For each of 8 crystals of space group I-42m, the effective hole mass, minimum optical phonon frequency and effective electron mass were calculated with PBEsol using SIESTA 5.4.2 and are given in the table below.

| crystal | hole mass (mₑ) | min. optical phonon at Γ (cm⁻¹) | electron mass (mₑ) |
|---|---|---|---|
| CdAg2SiS4 | 0.9 | 29.05 | 0.179 |
| LiMg2AlSe4 | 0.6 | 73.72 | 0.202 |
| NaMg2AlSe4 | 0.5 | 65.48 | 0.192 |
| Mg2GaCuSe4 | 0.5 | 57.64 | 0.122 |
| NaMg2AlTe4 | 0.4 | 36.55 | 0.179 |
| Mg2AlAgTe4 | 0.4 | 36.14 | 0.141 |
| Mg2AlAuTe4 | 0.3 | 23.85 | 0.116 |
| CdAu2SiS4 | 0.2 | -32.73 | 0.075 |

The minimum optical phonon frequency ranges from -32.73 cm⁻¹ for CdAu2SiS4 to 73.72 cm⁻¹ for LiMg2AlSe4. As a rule, the effective electron mass is larger for the crystals whose minimum optical phonon frequency is higher. Compare Mg2GaCuSe4 and CdAg2SiS4. The minimum optical phonon frequency is 57.64 cm⁻¹ for Mg2GaCuSe4 and 29.05 cm⁻¹ for CdAg2SiS4, and the effective electron mass is 0.122 mₑ for Mg2GaCuSe4 and 0.179 mₑ for CdAg2SiS4. The crystal with the higher minimum optical phonon frequency thus has the smaller effective electron mass, against the tendency. For the 3 crystals that contain selenium, the mean minimum optical phonon frequency is 65.61 cm⁻¹, compared with 18.57 cm⁻¹ for the others. Phonon frequencies listed as negative are imaginary. A structure with any such frequency is not stable in this form.